Calculated band gaps of crystals that contain aluminium

Using VASP 6.6.1 at the r2SCAN+rVV10 level, we obtain the band gaps for 14 crystals that contain aluminium. The table below summarizes them. The crystal structures used here come from an earlier relaxation with HSE06. The formula of each crystal fixes its mean atomic mass, so this column is not a computed result.

| crystal | structure | mean atomic mass (u) | band gap (eV) |
|---|---|---|---|
| CaAl2Te4 | P-42m | 86.35 | 1.6 |
| LaLuAl2O6 | P4/mmm | 46.38 | 3.8 |
| La3LuAl4O12 | Im-3m | 44.58 | 3.9 |
| LaLu3Al4O12 | Im-3m | 48.19 | 3.7 |
| LuAlO3 | cubic perovskite | 49.99 | 3.6 |
| Al2CdTe4 | P-42m | 96.68 | 1.9 |
| AlBiO3 | R3c | 56.79 | 3.5 |
| Al2AsP | Pmn2_1 | 39.96 | 2.0 |
| Al2HgTe4 | P-42m | 109.28 | 1.1 |
| LaAlAu2O4 | C2/m | 77.98 | 1.6 |
| LaAlO3 | cubic perovskite | 42.78 | 4.0 |
| Sc3Al4GaN8 | Cm | 26.54 | 3.6 |
| ZnAl2Te4 | P-42m | 89.96 | 2.0 |
| AlGaO3 | R3c | 28.94 | 4.8 |

The mean atomic mass and the band gap largely run against each other: where the mean atomic mass is higher, the band gap is usually smaller. LaLu3Al4O12 and Al2AsP depart from the trend. With a mean atomic mass of 48.19 u, LaLu3Al4O12 exceeds Al2AsP (39.96 u), yet the band gap of LaLu3Al4O12, 3.7 eV, is larger than that of Al2AsP, 2.0 eV. The tendency fails again for La3LuAl4O12 and Sc3Al4GaN8. La3LuAl4O12 has the higher mean atomic mass, 44.58 u against 26.54 u, while its band gap of 3.9 eV remains larger than the 3.6 eV we find for Sc3Al4GaN8.